### Change in volume per atom and distance to the site's neighbours of point defects in crystals that contain lanthanum

For 15 point defects in crystals that contain lanthanum, the change in volume per atom and distance to the site's neighbours were calculated with SevenNet-l3i5. The calculations were run in SevenNet 0.13.0, and the results are collected in the table below.

```
crystal     crystal structure                                                               defect  change in volume (%)  mean distance to neighbours (Å)
La2LuYO6                   Pm                                            N-doped, cell of 40 atoms                   0.5                             2.60
KLaTi2O6               P4/mmm                                           Hf-doped, cell of 40 atoms                  -1.6                             2.60
LaH2F                  P6/mmm                                                              4.17% O                   1.3                             2.37
LaLuPt2Bi2                R3m                                                             12.5% Pb                  -0.4                             2.87
LaAlO3                   R-3c                                           Si-doped, cell of 40 atoms                  -1.5                             1.82
La3Al11                  Immm                                                             4.55% Zn                  -0.3                             2.94
LaRhSi3                  I4mm                                                               20% Pd                   0.4                             2.44
La3SnO3                  C2/m                                           As-doped, cell of 28 atoms                   3.9                             2.90
LaIr3Ge2               P6/mmm                                           Zr-doped, cell of 36 atoms                  -0.9                             3.42
Li6LaYBi4                P2/m                                           Sb-doped, cell of 24 atoms                  -0.8                             3.07
LaZnPO                 P4/nmm  Al-doped, −2.4% biaxial strain in the (001) plane, cell of 32 atoms                   0.1                             2.63
LaCuSO                 P4/nmm                                           Br-doped, cell of 32 atoms                   2.4                             3.02
LaP3O9                 C222_1                                            N-doped, cell of 26 atoms                   1.5                             1.60
LaCuSeO                P4/nmm                                           Ti-doped, cell of 32 atoms                  -2.3                             1.94
LiLaSO                 P4/nmm                                                               25% Hf                  -4.7                             2.09
```

The change in volume per atom and the distance to the site's neighbours appear to vary independently of each other within this set. The distance to the site's neighbours ranges from 1.60 Å for N-doped LaP3O9 to 3.42 Å for Zr-doped LaIr3Ge2.